### Crystals that contain vanadium, calculated density of states near the Fermi level and net spin moment per atom

Set: 6 crystals that contain vanadium. Quantities: density of states near the Fermi level and net spin moment per atom. Source: PW91 calculations in FLEUR MaX-R8.1. Relaxation of the structures preceded these runs and used PBE. Mean atomic mass comes from the formula, not from the calculations.

```
crystal         structure  DOS within 0.2 eV of the Fermi level (states/eV per atom)  net moment per atom (μB)  mean atomic mass (u)
VO2              P4_2/mnm                                                        0.5                       0.3                  27.6
BaVO3    cubic perovskite                                                        0.4                       0.1                  47.3
VWO4                 Cmmm                                                        0.4                       0.4                  49.8
VCo2Ge            Heusler                                                        0.9                       0.7                  60.4
VO2                rutile                                                        0.5                       0.3                  27.6
SrVO3    cubic perovskite                                                        0.3                       0.1                  37.3
```

A higher density of states near the Fermi level usually goes with a larger net spin moment per atom in this table. Compare VO2 (P4_2/mnm) and VWO4. VO2 (P4_2/mnm) has the higher density of states near the Fermi level, 0.5 states/eV per atom against 0.4 states/eV per atom. Its net spin moment per atom, 0.3 μB, is still smaller than the 0.4 μB of VWO4.